The table below lists the density and mean nearest-neighbour distance of 13 crystals that contain tin, all calculated with PBEsol in CP2K.

<table>
<tr><th>crystal</th><th>density (g/cm³)</th><th>mean nearest-neighbour distance (Å)</th></tr>
<tr><td>Li6Zn2Pt6GeSn (Fmm2)</td><td>11.0</td><td>2.6075</td></tr>
<tr><td>PtSn2 (fluorite)</td><td>10.3</td><td>2.8334</td></tr>
<tr><td>Hf3SnO8 (Amm2)</td><td>9.8</td><td>2.0407</td></tr>
<tr><td>Cu5AgSn2 (Pmm2)</td><td>9.1</td><td>2.6300</td></tr>
<tr><td>SiSnPb2O8 (Immm)</td><td>7.6</td><td>1.9371</td></tr>
<tr><td>CeSnO4 (P4/nmm)</td><td>7.1</td><td>2.2904</td></tr>
<tr><td>Ge2SnPb (Pmm2)</td><td>6.2</td><td>2.6532</td></tr>
<tr><td>LiInSn (half-Heusler)</td><td>5.8</td><td>2.8183</td></tr>
<tr><td>GeSnO3 (Amm2)</td><td>5.7</td><td>1.9910</td></tr>
<tr><td>SiGeSn2Te8 (Pmmm)</td><td>5.7</td><td>2.8078</td></tr>
<tr><td>TiSn3Te4S4 (C2/m)</td><td>5.2</td><td>2.6532</td></tr>
<tr><td>SiGe4Sn3 (P-43m)</td><td>5.1</td><td>2.5484</td></tr>
<tr><td>Si6GeSn (P-42m)</td><td>3.3</td><td>2.4164</td></tr>
</table>

In this table, the mean nearest-neighbour distance and the density show no clear relation to each other. The mean density is 5.4 g/cm³ for the 4 crystals that contain silicon, and 7.8 g/cm³ for those that do not. Although PtSn2 and LiInSn are almost level in mean nearest-neighbour distance (2.8334 Å against 2.8183 Å), the density of PtSn2 is 10.3 g/cm³ and that of LiInSn is 5.8 g/cm³. Of the crystals in the table, Li6Zn2Pt6GeSn has the highest density, at 11.0 g/cm³, and Si6GeSn has the lowest, at 3.3 g/cm³.